SIESTA was used with PBEsol+D3 for all entries. The table holds lattice parameter c, density and mean nearest-neighbour distance. It covers 6 crystals of space group R-3.

| crystal | c (Å) | density (g/cm³) | mean nearest-neighbour distance (Å) |
|---|---|---|---|
| CaCdC2O6 | 16.2779 | 3.89 | 1.50 |
| Al2O3 | 13.3565 | 3.79 | 1.85 |
| AlGaO3 | 13.1957 | 5.26 | 1.88 |
| CdSnO3 | 14.8005 | 7.10 | 2.10 |
| KSbO3 | 18.0737 | 4.45 | 2.14 |
| KBiO3 | 18.0496 | 5.68 | 2.24 |

The top value of the density belongs to CdSnO3: 7.10 g/cm³. The bottom value belongs to Al2O3: 3.79 g/cm³. A higher density mostly goes with a larger mean nearest-neighbour distance. The link is not strict. An exception is CaCdC2O6 compared with Al2O3. Its density is higher: 3.89 g/cm³ versus 3.79 g/cm³. Its mean nearest-neighbour distance is smaller: 1.50 Å versus 1.85 Å.